Calculations with r2SCAN in GPAW 26.7.0 were carried out for 16 crystals with the Heusler structure. The table gives the resulting Fermi velocity and mean nearest-neighbour distance.

```
crystal,mean Fermi velocity (×10⁵ m/s),mean nearest-neighbour distance (Å)
ScAuHg2,7.7,2.959
Al2NiW,4.3,2.607
MgCdAg2,14.3,2.875
HfNi2Sn,4.2,2.697
MgInAg2,14.6,2.898
Ni2AgSn,6.5,2.652
LiMg2Pd,8.9,2.795
Li2MgIn,10.7,2.893
LiY2Al,2.4,3.165
Hf2ZnPd,3.0,2.865
ScAlAu2,7.4,2.841
LiAl2Ni,9.6,2.532
LiPd2Sb,8.6,2.743
LiCu2Ge,11.0,2.532
CuPd2Sn,9.7,2.719
LiCo2Ge,5.1,2.407
```

At the two ends of the range in mean nearest-neighbour distance are LiCo2Ge, with 2.407 Å, and LiY2Al, with 3.165 Å. In this table, the Fermi velocity shows no clear dependence on the mean nearest-neighbour distance. For HfNi2Sn and CuPd2Sn, the mean nearest-neighbour distance values of 2.697 Å and 2.719 Å are nearly equal, whereas the Fermi velocity values of 4.2 ×10⁵ m/s and 9.7 ×10⁵ m/s are not.